## Calculated maximum zone-centre phonon frequency without LO shift and volume per atom for crystals of space group P-62m

Below you will find maximum zone-centre phonon frequency without LO shift and volume per atom of 12 crystals of space group P-62m. The numbers come from r2SCAN calculations run in the unnamed plane-wave code.

```
crystal    max. phonon at Γ, no LO shift (cm⁻¹)  volume per atom (Å³)
K5AgTe3                                  141.79                 43.88
Rb5CuSe3                                 173.92                 39.99
CoAs6Te2                                 175.29                 21.53
BaF2                                     347.83                 17.75
Ta6As5P                                  353.95                 17.10
Mo6As5P                                  362.39                 15.86
SrF2                                     391.98                 14.54
Fe6Ge2C                                  436.69                 11.11
Ta2VN3                                   708.97                 10.80
Ba2H3Se6N                               2345.19                 24.66
Ca2AsH3O6                               3865.10                 10.85
Ca2PH3O6                                3869.95                 10.41
```

For volume per atom, the range runs from 10.41 Å³ for Ca2PH3O6 up to 43.88 Å³ for K5AgTe3. Sorting by volume per atom mostly sorts by maximum zone-centre phonon frequency without LO shift in reverse: crystals with a larger volume per atom generally show a lower maximum zone-centre phonon frequency without LO shift. Compare Ba2H3Se6N with Mo6As5P: Ba2H3Se6N has the larger volume per atom, 24.66 Å³ against 15.86 Å³, and still its maximum zone-centre phonon frequency without LO shift is higher, 2345.19 cm⁻¹ against 362.39 cm⁻¹.